Crystals of space group P-6m2 and their densities of states near the Fermi level

We ran r2SCAN+rVV10 calculations in VASP 6.6.1 on 8 crystals of space group P-6m2, and what you see in the table are the resulting densities of states near the Fermi level. We took the structures as relaxed with rev-vdW-DF2 and then ran the calculations on them. The mean atomic mass isn't something we calculated. It follows directly from the formula.

```
crystal  mean atomic mass (u)  DOS within 0.2 eV of the Fermi level (states/eV per atom)
WBiI                      173                                                      0.933
WBiF                      137                                                      0.849
WPI                       114                                                      0.654
WPCl                       83                                                      0.621
CrPI                       70                                                      0.606
MoPI                       85                                                      0.538
NbWTe4                    131                                                      0.526
NbPF                       48                                                      0.397
```

The density of states near the Fermi level spans from 0.397 states/eV per atom for NbPF up to 0.933 states/eV per atom for WBiI. If you sort by mean atomic mass, you'll see that the density of states near the Fermi level mostly goes up along with it, so a higher mean atomic mass tends to come with a higher density of states near the Fermi level. Against the trend, NbWTe4 has a higher mean atomic mass than WPCl, 131 u against 83 u, and a density of states near the Fermi level that is lower, 0.526 states/eV per atom against 0.621 states/eV per atom. Take the 5 crystals that contain phosphorus. Their mean density of states near the Fermi level is 0.563 states/eV per atom. For the remaining crystals it's 0.769 states/eV per atom.